Point defects in crystals that contain tellurium: distance to the site's neighbours, change in volume per atom and maximum gap near the Fermi level

Values of distance to the site's neighbours, change in volume per atom and maximum gap near the Fermi level are given for 11 point defects in crystals that contain tellurium. All were obtained from r2SCAN calculations performed with VASP 6.6.1.

```
crystal,crystal structure,defect,mean distance to neighbours (Å),change in volume (%),max. gap near the Fermi level (eV)
Mg4Te3Se,P-4m2,"Cl-doped, cell of 32 atoms",2.687,0.50,2.523
K2Te,antifluorite,"Sb-doped, cell of 24 atoms",3.597,0.92,1.645
ZnCdTe2,R3m,"In-doped, cell of 28 atoms",2.953,2.74,0.845
Li2Cu2TeSe,P4mm,"Br-doped, cell of 24 atoms",2.897,-0.07,0.508
Cd6Te2Se3S,P3m1,"Br-doped, cell of 36 atoms",2.938,0.79,0.365
ZnCu2SiTe4,I-42m,"Sn-doped, cell of 32 atoms",2.599,0.03,0.287
CdTe,wurtzite,5.56% Ga,2.796,0.00,0.870
Zn2TeSe,R3m,"I-doped, cell of 28 atoms",2.881,3.38,1.109
ZnCdHgTe3,P3m1,"Al-doped, cell of 24 atoms",2.663,-0.28,0.493
MgTe,wurtzite,"Ca-doped, cell of 36 atoms",3.023,1.64,3.132
Zn5CdTe6,Cm,10% Li,2.673,-0.14,1.638
```

Crystals with a larger change in volume per atom generally have a larger distance to the site's neighbours as well. Cl-doped Mg4Te3Se and Br-doped Li2Cu2TeSe are one exception. Cl-doped Mg4Te3Se has the larger change in volume per atom of the two, 0.50 % compared with -0.07 %, while its distance to the site's neighbours, 2.687 Å, is smaller than that of Br-doped Li2Cu2TeSe, 2.897 Å. The largest and smallest values of the distance to the site's neighbours are those of Sb-doped K2Te (3.597 Å) and Sn-doped ZnCu2SiTe4 (2.599 Å).